Crystals of two elements compared by bulk moduli

Here we compare bulk moduli for 15 crystals of two elements. The values come from calculations with PBEsol, run in the unnamed plane-wave code. One column is different. The mean atomic mass comes from the formula, not from the calculations.

```
crystal           mean atomic mass (u)  bulk modulus (GPa)
Nb4N3 (I4/mmm)                   59.09                 304
Co3Al (Pm-3m)                    50.95                 207
Ni3Al (P6_3/mmc)                 50.77                 203
CoGa (CsCl type)                 64.33                 201
ErPt3 (Pm-3m)                   188.12                 197
YB6 (CaB6 type)                  21.97                 177
GeRh (Pnma)                      87.77                 164
Au5Sn (R32)                     183.93                 146
PtAl2 (fluorite)                 83.01                 139
Ti2Cu (I4/mmm)                   53.09                 137
CeO2 (P4_2/mnm)                  57.37                 133
LuAu2 (I4/mmm)                  189.64                 126
Al3Sc (I4/mmm)                   31.48                  87
SnS (F-43m)                      75.38                  36
BeF2 (P3_121)                    15.67                  18
```

At the top of the range is Nb4N3, with the highest bulk modulus: 304 GPa. At the bottom is BeF2, with 18 GPa. Knowing the bulk modulus of a crystal here does not help predict its mean atomic mass.